Values of band gap and ionisation energy for films with (11-20) faces

For each of 10 films with (11-20) faces, the table gives the band gap and ionisation energy as calculated with LDA in VASP. The geometries were taken from a prior relaxation with PBEsol.

\begin{tabular}{lrrrr}
\hline
crystal & crystal structure & film & band gap (eV) & ionisation energy (eV) \\
\hline
AlP(11-20) & wurtzite & 7.7 Å & 1.80 & 6.0 \\
Pb2SeS(11-20) & P3m1 & 8.4 Å & 0.70 & 4.7 \\
InBP2(11-20) & R3m & 3.6 Å & 1.14 & 5.6 \\
Mg2AsI(11-20) & P3m1 & 8.2 Å & 1.13 & 5.1 \\
Li4NCl(11-20) & R-3m & 3.6 Å & 0.88 & 3.0 \\
Ge3TeSeS(11-20) & P3m1 & 7.9 Å & 0.67 & 5.0 \\
BaTlSiH(11-20) & P3m1 & 4.5 Å & 0.18 & 3.8 \\
Ge(11-20) & P6\_3/mmc & 4.0 Å, H-capped & 2.61 & 5.5 \\
AlInSbAs(11-20) & R3m & 4.3 Å & 1.47 & 5.4 \\
In2TeC(11-20) & R3m & 7.9 Å & 0.64 & 5.1 \\
\hline
\end{tabular}

Extremes of ionisation energy: maximum 6.0 eV (AlP(11-20)), minimum 3.0 eV (Li4NCl(11-20)). Crystals with a larger band gap tend to have a higher ionisation energy. A deviation: Li4NCl(11-20) has band gap 0.88 eV and ionisation energy 3.0 eV, while In2TeC(11-20) has band gap 0.64 eV and ionisation energy 5.1 eV. Although the band gap of Li4NCl(11-20) is larger, its ionisation energy is lower.